I computed substitution energy and change in volume per atom for 9 palladium-doped crystals with PET-OMAD-S, using UPET. The results are in the table.

| crystal | crystal structure | defect | substitution energy (eV) | change in volume (%) |
|---|---|---|---|---|
| MgCu4Sn | F-43m | Pd-doped, cell of 24 atoms | -0.5 | 1.405 |
| HfN | rock salt | Pd-doped, cell of 32 atoms | 4.5 | 0.801 |
| MoN | P6_3mc | Pd-doped, cell of 32 atoms | 3.5 | 0.798 |
| BaCu2As2 | I4/mmm | Pd-doped, cell of 25 atoms | -0.6 | 0.395 |
| In2Pt | antifluorite | Pd-doped, cell of 24 atoms | 0.2 | -0.088 |
| Pt3Ru2 | R-3m | Pd-doped, cell of 35 atoms | -0.1 | -0.138 |
| Pt | fcc | Pd-doped, cell of 27 atoms | -0.1 | -0.159 |
| Li2ZnCdP2 | R3m | Pd-doped, +2% biaxial strain in the (0001) plane, cell of 24 atoms | 0.6 | -0.627 |
| InCu2Ag3 | P-6m2 | Pd-doped, cell of 24 atoms | -0.2 | -0.706 |

I find no clear relation between the change in volume per atom and the substitution energy in this table. 3 crystals contain copper. Their substitution energy averages -0.4 eV, against 1.4 eV for the remaining ones.